Using Quantum ESPRESSO 7.5 and PBE, the minimum direct gaps were calculated for 8 crystals of space group P6_3mc that contain sulfur, as listed in the table below. Keep in mind that the mean atomic mass comes straight from the formula, not from the calculations.

| crystal | mean atomic mass (u) | minimum direct gap (eV) |
|---|---|---|
| Zn3Se2S | 64.36 | 1.3 |
| Zn2HgS3 | 71.25 | 0.6 |
| MgS | 28.18 | 3.4 |
| MgCd2S3 | 57.55 | 1.6 |
| ZnS | 48.72 | 2.0 |
| CdZnS2 | 60.48 | 1.3 |
| CdPbSeS | 107.66 | 1.2 |
| Mg2HgS3 | 57.56 | 1.1 |

- Crystals with a higher mean atomic mass mostly have a smaller minimum direct gap.
- Zn3Se2S does not fit this tendency. Its mean atomic mass is higher than that of Mg2HgS3 (64.36 u against 57.56 u), yet its minimum direct gap is larger (1.3 eV against 1.1 eV).
- Looking at the minimum direct gap, Zn2HgS3 is at the low end of the table with 0.6 eV and MgS at the high end with 3.4 eV.